**Computed basal-plane phonon-limited resistivity at 300 K, minimum optical phonon frequency and electron–phonon coupling constant of crystals of space group P-3m1 that contain carbon**

The values of basal-plane phonon-limited resistivity at 300 K, minimum optical phonon frequency and electron–phonon coupling constant in the table come from r2SCAN calculations in the unnamed code on 11 crystals of space group P-3m1 that contain carbon.

| crystal | basal-plane phonon-limited resistivity at 300 K (μΩ cm) | min. optical phonon at Γ (cm⁻¹) | electron–phonon coupling λ |
|---|---|---|---|
| Zr2PC | 105.7 | 169 | 1.59 |
| TiNbC2 | 47.7 | 92 | 0.99 |
| TiNb2C3 | 23.4 | 122 | 0.73 |
| VWC2 | 31.9 | 188 | 0.73 |
| ZrTa2C3 | 21.4 | 96 | 0.69 |
| HfTa2C3 | 20.8 | 101 | 0.66 |
| Ti2TaC2N | 16.9 | 146 | 0.59 |
| TaVC2 | 43.0 | 128 | 0.56 |
| HfTi2C2N | 14.7 | 159 | 0.38 |
| HfTi2C3 | 13.9 | 160 | 0.21 |
| Hf2TiC3 | 14.6 | 120 | 0.21 |

Of all entries, Zr2PC has the highest basal-plane phonon-limited resistivity at 300 K, at 105.7 μΩ cm, and HfTi2C3 has the lowest, at 13.9 μΩ cm. A larger electron–phonon coupling constant tends to go with a higher basal-plane phonon-limited resistivity at 300 K in this set.

An exception is ZrTa2C3, whose electron–phonon coupling constant of 0.69 is larger than that of TaVC2 (0.56), while its basal-plane phonon-limited resistivity at 300 K, 21.4 μΩ cm, is lower than that of TaVC2, 43.0 μΩ cm. Averaged over the 4 crystals that contain hafnium, the basal-plane phonon-limited resistivity at 300 K comes to 16.0 μΩ cm, against 41.4 μΩ cm for the rest.